## The effective electron mass and band gap of crystals of space group R-3m that contain nitrogen

This table holds calculated effective electron mass and band gap for 9 crystals of space group R-3m that contain nitrogen. The method was PBE, run in FLEUR. Before these calculations, the structures had been relaxed with PBEsol. The column of mean atomic mass is not output of the calculations. It is taken from the formula.

| crystal | electron mass (mₑ) | band gap (eV) | mean atomic mass (u) |
|---|---|---|---|
| MgGeN2 | 0.398 | 2.45 | 31.24 |
| InAlN2 | 0.188 | 1.95 | 42.45 |
| YInN2 | 0.189 | 1.71 | 57.94 |
| Sc2InBN4 | 0.604 | 1.25 | 33.95 |
| Y2ScInN4 | 0.402 | 0.83 | 49.20 |
| Y4InN5 | 0.318 | 0.72 | 54.05 |
| YAlN2 | 0.317 | 0.67 | 35.98 |
| GaInN2 | 0.270 | 0.60 | 53.14 |
| YSc2Al2N5 | 0.308 | 0.42 | 30.28 |

Knowing the effective electron mass of a crystal in this table says little about its band gap. MgGeN2 has the largest band gap in the table, at 2.45 eV. YSc2Al2N5 has the smallest, at 0.42 eV. The effective electron mass is almost equal for MgGeN2 (0.398 mₑ) and Y2ScInN4 (0.402 mₑ). The band gap is not: 2.45 eV for MgGeN2, 0.83 eV for Y2ScInN4.

Band gaps from PBE usually fall short of measured ones. Calculations of this kind do not show whether all these crystals can be made. Some exist only on paper.